Surface energy and work function of films with (11-20) faces

The surface energy and work function of 10 films with (11-20) faces fill the table below. None of these numbers is measured. GPAW 26.7.0 computes them all with PBEsol.

| crystal | crystal structure | film | surface energy (J/m²) | work function (eV) |
|---|---|---|---|---|
| TaNbC2(11-20) | P-6m2 | 6.0 Å | 2.76 | 3.837 |
| TiTaC(11-20) | P3m1 | 6.1 Å | 3.31 | 3.445 |
| PtAs(11-20) | NiAs type | 7.8 Å | 0.68 | 4.384 |
| HfMoN2(11-20) | P-6m2 | 5.9 Å | 2.48 | 3.972 |
| TaCu(11-20) | R-3m | 5.5 Å | 2.15 | 3.735 |
| BaSi2(11-20) | P6/mmm | 16.4 Å | 0.47 | 3.106 |
| HfWC(11-20) | P3m1 | 7.7 Å | 3.23 | 3.557 |
| FePd(11-20) | R-3m | 5.3 Å | 2.02 | 4.518 |
| CuIr(11-20) | WC type | 5.3 Å | 2.58 | 5.141 |
| CoPtO2(11-20) | R-3m | 7.0 Å | 1.84 | 4.602 |

This set of crystals reveals no clear connection between the surface energy and the work function. The mean work function reaches 3.613 eV in the 3 crystals that contain carbon and 4.208 eV in the remaining crystals.